**Computed maximum gap near the Fermi level and change in volume per atom for point defects in crystals that contain germanium**

We calculated the maximum gap near the Fermi level and change in volume per atom of 14 point defects in crystals that contain germanium with PBEsol, using the unnamed plane-wave code, and the results are given below.

```json
[
  {"crystal": "Ge3N4", "crystal structure": "P31c", "defect": "Si-doped, cell of 28 atoms", "max. gap near the Fermi level (eV)": 2.3, "change in volume (%)": -1.4},
  {"crystal": "GeBi2O5", "crystal structure": "Cmc2_1", "defect": "Si-doped, cell of 32 atoms", "max. gap near the Fermi level (eV)": 2.4, "change in volume (%)": -0.9},
  {"crystal": "Si7Ge3", "crystal structure": "Imm2", "defect": "6.67% As", "max. gap near the Fermi level (eV)": 0.4, "change in volume (%)": -0.2},
  {"crystal": "SiGeSn2O8", "crystal structure": "P2", "defect": "Al-doped, cell of 48 atoms", "max. gap near the Fermi level (eV)": 2.1, "change in volume (%)": 0.0},
  {"crystal": "ZnCu2GeS4", "crystal structure": "I-42m", "defect": "Ga-doped, cell of 40 atoms", "max. gap near the Fermi level (eV)": 0.5, "change in volume (%)": 0.0},
  {"crystal": "ZnGeP2", "crystal structure": "I-42d", "defect": "Ga-doped, cell of 40 atoms", "max. gap near the Fermi level (eV)": 1.1, "change in volume (%)": 0.3},
  {"crystal": "In2Ge2O7", "crystal structure": "Fd-3m", "defect": "B-doped, cell of 44 atoms", "max. gap near the Fermi level (eV)": 0.9, "change in volume (%)": 0.6},
  {"crystal": "GeO2", "crystal structure": "P4_2/mnm", "defect": "Rh-doped, cell of 48 atoms", "max. gap near the Fermi level (eV)": 0.9, "change in volume (%)": 0.7},
  {"crystal": "SiGe", "crystal structure": "zinc blende", "defect": "3.7% In", "max. gap near the Fermi level (eV)": 0.3, "change in volume (%)": 1.1},
  {"crystal": "GeS2", "crystal structure": "I-42d", "defect": "Te-doped, cell of 48 atoms", "max. gap near the Fermi level (eV)": 1.8, "change in volume (%)": 1.6},
  {"crystal": "SiGeO4", "crystal structure": "C2", "defect": "Ga-doped, cell of 36 atoms", "max. gap near the Fermi level (eV)": 3.8, "change in volume (%)": 2.1},
  {"crystal": "CaTiGeO5", "crystal structure": "C2/c", "defect": "Cl-doped, cell of 32 atoms", "max. gap near the Fermi level (eV)": 2.8, "change in volume (%)": 2.8},
  {"crystal": "SiGe5N8", "crystal structure": "I-4", "defect": "S-doped, cell of 28 atoms", "max. gap near the Fermi level (eV)": 1.2, "change in volume (%)": 4.8},
  {"crystal": "GeNi2O4", "crystal structure": "spinel", "defect": "Bi-doped, cell of 28 atoms", "max. gap near the Fermi level (eV)": 0.5, "change in volume (%)": 6.6}
]
```

Of all entries, the change in volume per atom was largest for Bi-doped GeNi2O4 (6.6 %) and smallest for Si-doped Ge3N4 (-1.4 %). The maximum gap near the Fermi level and the change in volume per atom did not appear to be related in any clear way here.